**Crystals that contain iridium: density and volume per atom**

For 15 crystals that contain iridium, the table gives the density and volume per atom as calculated with optB88-vdW. The calculations were run in SIESTA. The mean atomic mass needs no calculation of this kind, since it follows from the formula of each crystal.

```
crystal      structure  density (g/cm³)  mean atomic mass (u)  volume per atom (Å³)
IrTe2        CdI2 type             9.47                   149                 26.16
In2Ir           I4/mcm            11.24                   141                 20.78
LaIrGe3           I4mm             8.81                   110                 20.70
Ag2AuIr           Pmm2            14.92                   151                 16.83
Pt3IrSi3Ge          Pm            12.24                   117                 15.85
TaIr2Mo         P4/mmm            17.64                   165                 15.56
NiIr2Si6        I4/mmm             7.40                    68                 15.25
NbIr3       Cu3Au type            18.38                   167                 15.12
K2IrF6           P-3m1             4.99                    43                 14.22
AlNiPtIr           R3m            13.88                   118                 14.15
AlIr         CsCl type            13.08                   110                 13.91
NiIrGe          Pmn2_1            13.04                   108                 13.74
AlNiCuIr           R3m            11.01                    85                 12.87
IrMoO5            Pmma             7.46                    53                 11.71
IrO2            rutile            11.42                    75                 10.87
```

As a rule, a higher mean atomic mass goes with a higher density in this table, with some exceptions. IrTe2 and NiIrGe go against this. The mean atomic mass of IrTe2 is higher (149 u against 108 u), but its density is lower than that of NiIrGe (9.47 g/cm³ against 13.04 g/cm³). IrTe2 is the less dense of the two even though its atoms are heavier, because they take up more room: a volume per atom of 26.16 Å³ against 13.74 Å³ for NiIrGe.